Computed density and lattice parameter a for crystals with the Heusler structure

In this section I turn to 6 crystals with the Heusler structure. Their density and lattice parameter a, as listed below, come from calculations with WC that I carried out in GPAW.

| crystal | density (g/cm³) | a (Å) |
|---|---|---|
| MnCo2Ge | 8.9 | 5.68 |
| TaAlFe2 | 10.5 | 5.87 |
| V2RuMo | 9.1 | 6.02 |
| LiGa2Rh | 7.6 | 6.02 |
| LiAl2Pd | 5.0 | 6.07 |
| ZrAlCu2 | 6.9 | 6.18 |

The largest lattice parameter a in the table belongs to ZrAlCu2 and the smallest to MnCo2Ge. On the whole, crystals with a larger lattice parameter a have a lower density, although there are exceptions. I note an exception in TaAlFe2 and MnCo2Ge. Although TaAlFe2 has a larger lattice parameter a (5.87 Å) than MnCo2Ge (5.68 Å), its density of 10.5 g/cm³ is higher than the 8.9 g/cm³ found for MnCo2Ge.